### Crystals with the bcc structure: shear modulus, elastic constant C44, lattice parameter a and elastic constant C11

Here we look at 9 crystals with the bcc structure. Their shear modulus, elastic constant C44, lattice parameter a and elastic constant C11 were calculated with PET-OMat-S in UPET 0.3.1 and are given in the table.

| crystal | shear modulus (GPa) | C44 (GPa) | a (Å) | C11 (GPa) |
|---|---|---|---|---|
| W | 142 | 138 | 3.19 | 490.4 |
| Fe | 81 | 99 | 2.83 | 203.6 |
| Mo | 110 | 93 | 3.16 | 434.9 |
| Sb | 17 | 19 | 3.79 | 82.2 |
| Sr | 6 | 13 | 4.76 | 12.9 |
| Li | 4 | 10 | 3.43 | 14.0 |
| Tl | 4 | 3 | 3.97 | 32.7 |
| K | 2 | 2 | 5.26 | 5.2 |
| V | 12 | 1 | 3.00 | 236.1 |

- Crystals with a higher elastic constant C11 mostly have a higher shear modulus as well.
- Tl and Sr go against this. Although Tl has the higher elastic constant C11 of the two, 32.7 GPa against 12.9 GPa, its shear modulus is lower, 4 GPa against 6 GPa.
- The shear modulus spans from 2 GPa for K to 142 GPa for W.